The table below covers 17 elemental crystals. The elastic constant C11 and longitudinal speed of sound in it were calculated with CHGNet 0.3.0, using the chgnet package.

```
crystal	C11 (GPa)	longitudinal speed of sound (km/s)
Ag (fcc)	87.57	3.110
C (diamond)	554.38	13.579
Zr (P6/mmm)	123.27	4.093
Hf (fcc)	114.97	3.079
Sc (fcc)	55.56	4.491
Si (diamond)	118.65	7.426
Au (fcc)	115.33	2.555
Ti (hcp)	99.65	4.540
C (P6_3/mmc)	639.56	13.255
Ac (fcc)	26.58	1.909
Ta (bcc)	225.42	3.755
V (bcc)	231.61	5.967
Ru (hcp)	380.49	5.451
Rh (fcc)	273.23	5.012
Ni (fcc)	268.58	5.825
Se (Pm-3m)	134.77	4.202
Pd (fcc)	183.04	4.203
```

Among these crystals, C (P6_3/mmc) has the highest elastic constant C11, 639.56 GPa, while Ac has the lowest, 26.58 GPa. There's a tendency here. Where the longitudinal speed of sound is higher, the elastic constant C11 is usually higher as well. Not every crystal fits, though. Ti has a longitudinal speed of sound of 4.540 km/s against 3.755 km/s for Ta, but its elastic constant C11, at 99.65 GPa, is lower than the 225.42 GPa of Ta. Another case of the same kind is Sc next to Au. Here Sc sits at 4.491 km/s in longitudinal speed of sound and Au at 2.555 km/s, so Sc is the one whose longitudinal speed of sound is higher. Even so, Sc has an elastic constant C11 of 55.56 GPa, which is lower than the 115.33 GPa of Au.